Calculations with LDA in VASP gave electronic permittivity, formation energy, transverse speed of sound and static permittivity for 13 crystals that contain zirconium. The table collects the results.

```
crystal         structure  electronic relative permittivity  formation energy (eV/atom)  transverse speed of sound (km/s)  static relative permittivity
BaSrZrTiO6          F-43m                             5.511                      −3.617                              4.26                         141.1
Li2ZrMoO6             R-3                             6.353                      −2.818                              4.17                         131.6
Ba2ZrTiO6           Fm-3m                             5.687                      −3.616                              4.20                          76.5
Ba4Zr3HfO12         Im-3m                             4.882                      −3.721                              3.93                          49.7
Ba2ZrPbO6           Fm-3m                             5.090                      −2.920                              3.33                          45.2
Ba2ZrPbO6          P4/mmm                             5.232                      −2.885                              3.40                          41.5
ZrO2             fluorite                             5.816                      −3.866                              4.27                          36.1
ZrHf3O8              P2/m                             4.853                      −3.904                              3.51                          26.6
Ba2ZrSnO6           Fm-3m                             4.619                      −3.180                              3.85                          24.1
ZrPtGe       half-Heusler                            17.158                      −1.046                              2.51                          20.5
CaZrO3               P3m1                             4.671                      −3.616                              3.13                          17.7
Zr3HfO8              C222                             4.397                      −3.844                              2.61                          14.0
ZrGeO4              I-4m2                             4.379                      −2.835                              3.29                          12.2
```

In most pairs of crystals, the one with the higher transverse speed of sound also has the higher static permittivity. Compare ZrO2 with Li2ZrMoO6. The transverse speed of sound of ZrO2 is higher: 4.27 km/s against 4.17 km/s. The static permittivity of ZrO2 is lower: 36.1 against 131.6.